**Results for crystals of two elements: volume per atom and bulk modulus**

This entry records volume per atom and bulk modulus of 19 crystals of two elements. The values were calculated with r2SCAN+SOC, using VASP 6.6.1.

```
crystal     structure  volume per atom (Å³)  bulk modulus (GPa)
AlN         rock salt                  8.21                 279
InN         rock salt                 12.67                 190
TaP            I4_1md                 15.77                 213
ScF3        ReO3 type                 16.51                  99
ScAl3      Cu3Au type                 17.05                  94
YPt3       Cu3Au type                 17.21                 187
TaAs           I4_1md                 17.41                 186
InF3        ReO3 type                 17.80                  97
YF3         ReO3 type                 20.58                  78
Mg2Si    antifluorite                 21.12                  59
Si3As4          P-43m                 21.59                  67
ScIn3      Cu3Au type                 22.71                  64
Ge3As4          P-43m                 23.32                  56
Mg2Sn    antifluorite                 25.84                  46
InAs         wurtzite                 28.47                  57
YPb3       Cu3Au type                 28.72                  54
YSb         rock salt                 29.94                  64
TlCl        rock salt                 33.07                  22
InSb         wurtzite                 35.26                  45
```

The largest volume per atom was found for InSb, at 35.26 Å³. The smallest volume per atom was that of AlN, at 8.21 Å³. In most pairs of crystals, the one with the larger volume per atom had the lower bulk modulus. Against this tendency, YSb had a larger volume per atom than Ge3As4 (29.94 Å³ and 23.32 Å³) but a higher bulk modulus (64 GPa and 56 GPa).